Minimum direct gap and energy above the bulk of sheets that contain germanium

We calculated the minimum direct gap and energy above the bulk of 10 sheets that contain germanium with rVV10, using VASP. The results are listed below.

| crystal | form | minimum direct gap (eV) | energy above the bulk (J/m²) |
|---|---|---|---|
| ScGe2SbS5 | single layer | 1.0 | 0.4 |
| MgGeSn2O4 | single layer | 2.4 | 0.4 |
| Ge4NClF4 | 2 layers | 1.8 | 0.5 |
| GeSnSb4Te8 | single layer | 0.4 | 0.5 |
| GeSnSeS | 4 layers | 0.9 | 0.5 |
| GeSnF4 | 2 layers | 4.0 | 0.5 |
| Ge3SnSe2S2 | single layer | 1.4 | 0.5 |
| GeSb2Te3Se | single layer | 0.7 | 0.5 |
| GeSnSe2 | 2 layers | 0.9 | 0.6 |
| GeSnS2 | 2 layers | 1.4 | 0.6 |

Sorting the rows by energy above the bulk leaves the minimum direct gap without any recognisable pattern. For the 3 entries that contain antimony, the mean minimum direct gap comes to 0.7 eV. The other entries average 1.8 eV. The minimum direct gap is largest for GeSnF4, at 4.0 eV, and smallest for GeSnSb4Te8, at 0.4 eV.